Runs in SIESTA 5.4.2 with LDA gave the volumes per atom of the 9 crystals of space group P3m1 that contain nitrogen listed in the table. The mean atomic mass was added from the formula and did not come from the calculations.

| crystal | mean atomic mass (u) | volume per atom (Å³) |
|---|---|---|
| Ta5MoC3N3 | 89.9 | 10.374 |
| HfNb2CN2 | 67.4 | 10.891 |
| TiWCN | 64.4 | 9.863 |
| NbBrN | 62.3 | 16.603 |
| GaIn3N4 | 58.8 | 14.320 |
| ZrNb2CN2 | 52.8 | 11.049 |
| TiNb2CN2 | 45.6 | 10.210 |
| ZrV5CN5 | 35.7 | 8.861 |
| Al4AsN3 | 28.1 | 12.907 |

The volume per atom and the mean atomic mass did not follow each other in any clear way here. The volume per atom of Ta5MoC3N3 (10.374 Å³) was close to that of TiNb2CN2 (10.210 Å³). Their mean atomic mass still differed clearly, at 89.9 u against 45.6 u. Averaged over the 6 crystals that contain carbon, the volume per atom was 10.208 Å³, against 14.610 Å³ for the rest. Volumes from LDA tend to be slightly smaller than measured ones. The densities were therefore expected to be slightly high.